The table below lists the Young's modulus, elastic constant C12, elastic constant C44 and elastic constant C33 of 11 crystals of space group P3m1. All values were calculated with PBE+D3(BJ) in the unnamed code.

```json
[
  {"crystal": "Mo4Te3Se3S2", "Young's modulus (GPa)": 97.38, "C12 (GPa)": 37.51, "C44 (GPa)": 22.63, "C33 (GPa)": 67},
  {"crystal": "Ti4Te3Se3S2", "Young's modulus (GPa)": 28.85, "C12 (GPa)": 49.95, "C44 (GPa)": 6.67, "C33 (GPa)": 45},
  {"crystal": "Nb2Mo2TeSe7", "Young's modulus (GPa)": 75.65, "C12 (GPa)": 43.27, "C44 (GPa)": 12.61, "C33 (GPa)": 68},
  {"crystal": "PtW3Se6S2", "Young's modulus (GPa)": 90.36, "C12 (GPa)": 33.58, "C44 (GPa)": 20.02, "C33 (GPa)": 62},
  {"crystal": "TaWSe3S", "Young's modulus (GPa)": 89.78, "C12 (GPa)": 46.44, "C44 (GPa)": 15.30, "C33 (GPa)": 69},
  {"crystal": "ZrHf3P4I4", "Young's modulus (GPa)": 58.51, "C12 (GPa)": 21.42, "C44 (GPa)": 14.26, "C33 (GPa)": 48},
  {"crystal": "Mo4Te3Se4S", "Young's modulus (GPa)": 96.46, "C12 (GPa)": 36.20, "C44 (GPa)": 23.28, "C33 (GPa)": 67},
  {"crystal": "W2Te3Se", "Young's modulus (GPa)": 101.15, "C12 (GPa)": 25.94, "C44 (GPa)": 28.81, "C33 (GPa)": 71},
  {"crystal": "W2Mo2TeSe6S", "Young's modulus (GPa)": 102.98, "C12 (GPa)": 38.73, "C44 (GPa)": 22.76, "C33 (GPa)": 67},
  {"crystal": "Bi2TeSe", "Young's modulus (GPa)": 60.71, "C12 (GPa)": 22.55, "C44 (GPa)": 34.24, "C33 (GPa)": 51},
  {"crystal": "Hf2Se3S", "Young's modulus (GPa)": 64.83, "C12 (GPa)": 23.68, "C44 (GPa)": 13.41, "C33 (GPa)": 45}
]
```

- Of all crystals in the table, W2Mo2TeSe6S has the highest Young's modulus, at 102.98 GPa. The lowest Young's modulus belongs to Ti4Te3Se3S2, at 28.85 GPa.
- As a rule, a higher Young's modulus goes with a higher elastic constant C33, though the rule need not hold for every pair.
- Mo4Te3Se3S2 and TaWSe3S form an exception. The Young's modulus of Mo4Te3Se3S2 (97.38 GPa) is higher than that of TaWSe3S (89.78 GPa). Even so, the elastic constant C33 of Mo4Te3Se3S2 (67 GPa) is lower than that of TaWSe3S (69 GPa).
- A mean Young's modulus of 96.07 GPa holds for the 4 crystals that contain tungsten. The rest have a mean of 68.91 GPa.

The calculations leave open whether each of these crystals can be made. Some exist only as proposals on paper.